The table lists density and volume per atom for 11 crystals that contain tellurium. I calculated every value with LDA, running CP2K.

```
crystal          structure  density (g/cm³)  volume per atom (Å³)
Ca2Mg4Te3S3           C2/m             3.94                  23.1
TiSn3Te4S4             R3m             5.42                  26.6
As2Te3                C2/m             6.42                  27.5
Hg5TeSe2S2            Imm2             8.07                  27.8
GaGe2BiTe5             R3m             7.02                  27.9
Sn4Pb6Te6Se3S           C2             7.83                  29.2
In3BiTe5Se              Cm             7.20                  29.3
Sn2Pb3Te3Se2          Imm2             7.89                  29.5
MgZnCd2Te4              Cm             5.38                  31.8
Y2TeSe2              I-4m2             4.83                  31.9
MgTe           zinc blende             3.81                  33.1
```

Of all the crystals here, Hg5TeSe2S2 has the highest density (8.07 g/cm³) and MgTe the lowest (3.81 g/cm³). For these crystals, the volume per atom does not follow the density in any obvious way. Keep in mind that density is just the mean atomic mass over the volume per atom. In u and Å³, a factor of 1.6605 turns that into g/cm³. Averaged over the 3 crystals that contain magnesium, the density comes to 4.38 g/cm³. For the rest it is 6.83 g/cm³.

With LDA, volumes tend to come out a little smaller than measured, which makes the densities a little too high.